**Numerical experiment: band gaps of crystals of space group I-42m**

PBE calculations in VASP supplied the band gaps of the 7 crystals of space group I-42m in the following table. Structural relaxation preceded these calculations and was done with r2SCAN. Only the mean atomic mass is not a computed value. It is given by the formula of each crystal.

```
crystal,band gap (eV),mean atomic mass (u)
Ba6SiGeO10,3.4,60.3
HfZnCu2Se4,0.9,85.9
TiZnCu2Se4,0.4,69.5
SrTiAl2O6,1.4,28.5
SrAl2SnO6,1.0,35.6
ZnCu2GeTe4,0.0,96.9
ZnAg2SnS4,0.3,66.0
```

Ba6SiGeO10 shows the largest band gap in the table (3.4 eV), ZnCu2GeTe4 the smallest (0.0 eV). On the whole, the band gap is smaller where the mean atomic mass is higher. HfZnCu2Se4 and ZnAg2SnS4 do not fit the pattern. With 85.9 u, HfZnCu2Se4 has a higher mean atomic mass than ZnAg2SnS4 with 66.0 u, yet the band gap of HfZnCu2Se4 (0.9 eV) is larger than that of ZnAg2SnS4 (0.3 eV). For the 3 crystals that contain oxygen, the mean band gap comes to 1.9 eV. The remaining crystals average 0.4 eV.